Films that contain silicon: calculated density of states near the Fermi level and work function

The table below lists the density of states near the Fermi level and work function of 13 films that contain silicon, calculated with optB86b-vdW in VASP. The crystal structures were relaxed beforehand with PBE.

```
crystal          crystal structure                     film  DOS within 0.2 eV of the Fermi level (states/eV per atom)  work function (eV)
TiTaSi2(11-20)                R-3m                    3.6 Å                                                       0.66               4.551
CoSi2(111)                fluorite                   15.5 Å                                                       0.47               5.242
CaSiGe(11-20)                  R3m                   11.8 Å                                                       0.22               3.285
CoPtSiGe(100)                 P2_1                    4.8 Å                                                       0.87               4.968
CoNiSi2(001)                  P2_1                    4.5 Å                                                       0.56               4.898
IrSi(100)                        –   8 Å, Si at the surface                                                       0.65               5.167
TiTaSiGe(010)                   Cm                    5.4 Å                                                       0.84               4.448
TiPtSi2(010)                Pmc2_1                   19.9 Å                                                       0.57               4.878
NiSi(001)                    P2_13                    9.0 Å                                                       0.34               4.896
Li2ZnSi3(11-20)               P3m1                    6.1 Å                                                       0.37               4.513
WSiGe(100)                    I4mm                    8.2 Å                                                       0.56               5.015
HfCo2Si2(100)               I4/mmm                    5.6 Å                                                       1.09               4.704
Ba3Al2Si2(010)                   –  10 Å, Ba at the surface                                                       0.74               2.940
```

There is no obvious connection between the density of states near the Fermi level and the work function of these crystals. The density of states near the Fermi level ranges from 0.22 states/eV per atom for CaSiGe(11-20) to 1.09 states/eV per atom for HfCo2Si2(100).